**Films that contain oxygen and their band gap and mean nearest-neighbour distance**

The following table gives calculated values for the band gap and mean nearest-neighbour distance of 9 films that contain oxygen. All values come from PBE+D4 calculations performed in CP2K.

```
crystal,crystal structure,film,band gap (eV),mean nearest-neighbour distance (Å)
Bi2TeO2(101),I4/mmm,11.5 Å,0.535,2.45
Zn3SO2(10-10),–,"8 Å, S at the surface",0.000,2.02
SiO2(001),rutile,4.0 Å,1.985,1.66
KBrO3(11-20),R3m,11.8 Å,3.714,1.92
Zn3TeO2(10-10),–,"8 Å, Te at the surface",0.000,2.08
Zn3SeO2(10-10),–,"8 Å, Se at the surface",0.000,2.04
Bi2SeO2(101),I4/mmm,3.7 Å,1.665,2.31
ZnO(10-10),–,"8 Å, O at the surface",1.001,1.92
Li2In2S3O(11-20),–,"8 Å, O at the surface",2.281,2.21
```

The mean nearest-neighbour distance is largest for Bi2TeO2(101), with 2.45 Å, and smallest for SiO2(001), with 1.66 Å. Knowing the band gap of a crystal in the table gives little indication of its mean nearest-neighbour distance.